# Calculated formation energy, mean nearest-neighbour distance and density of crystals that contain titanium

The table lists the formation energy, mean nearest-neighbour distance and density of 9 crystals that contain titanium, calculated with r2SCAN in the unnamed code.

| crystal | structure | formation energy (eV/atom) | mean nearest-neighbour distance (Å) | density (g/cm³) |
|---|---|---|---|---|
| ZrHfTi2Pb4O12 | I4mm | −2.6253 | 2.0608 | 8.47 |
| Ba3Ti2SnO9 | Cmmm | −3.0894 | 2.1544 | 6.46 |
| TiGa3 | P4/mmm | −0.1260 | 2.7839 | 6.41 |
| TiTaAg2 | P-6m2 | 0.2803 | 2.8385 | 10.70 |
| TiNb5AlRu7 | Amm2 | −0.4466 | 2.6506 | 9.69 |
| HfTi2Pb3O9 | Cm | −2.6112 | 2.0098 | 8.67 |
| TiAg2MoO6 | P4/mmm | −1.8002 | 2.0443 | 6.49 |
| TiTa2NbN4 | I-4m2 | −1.2743 | 2.1663 | 11.16 |
| Ti2AlN | R-3m | −1.2303 | 2.2691 | 4.31 |

Crystals with a larger mean nearest-neighbour distance mostly have a higher formation energy. The tendency does not hold for Ba3Ti2SnO9 against HfTi2Pb3O9. With a mean nearest-neighbour distance of 2.1544 Å against 2.0098 Å, Ba3Ti2SnO9 still has a formation energy of −3.0894 eV/atom, which is lower than the −2.6112 eV/atom of HfTi2Pb3O9.